The table collects calculated minimum direct gap and lattice parameter a for 10 crystals of space group P-4m2. The method was optB88-vdW, and the program SIESTA.

```
crystal  minimum direct gap (eV)   a (Å)
ZrHfO4                      4.20  3.6116
HfTiO4                      2.37  3.5017
NbGaO4                      2.19  3.4504
NbAlO4                      2.09  3.4145
YNbO4                       1.96  3.5976
GaAlP2                      1.74  3.9174
Zn2SeS                      1.51  3.9708
ZnCdSe2                     0.70  4.2212
GaInP2                      0.64  4.0627
Si3Sn                       0.56  4.0950
```

The largest minimum direct gap in the table belongs to ZrHfO4, at 4.20 eV, and the smallest to Si3Sn, at 0.56 eV. On the whole, the minimum direct gap is smaller where the lattice parameter a is larger, though the tendency is not without exceptions.

Compare ZrHfO4 with NbAlO4. The lattice parameter a of ZrHfO4 is 3.6116 Å, that of NbAlO4 3.4145 Å, and yet the minimum direct gap of ZrHfO4 (4.20 eV) is larger than that of NbAlO4 (2.09 eV). Dividing the table into the 5 crystals that contain oxygen and those that do not gives mean minimum direct gap values of 2.56 eV and 1.03 eV respectively. ZrHfO4 and YNbO4 have nearly the same lattice parameter a (3.6116 Å and 3.5976 Å), but clearly different minimum direct gap (4.20 eV and 1.96 eV).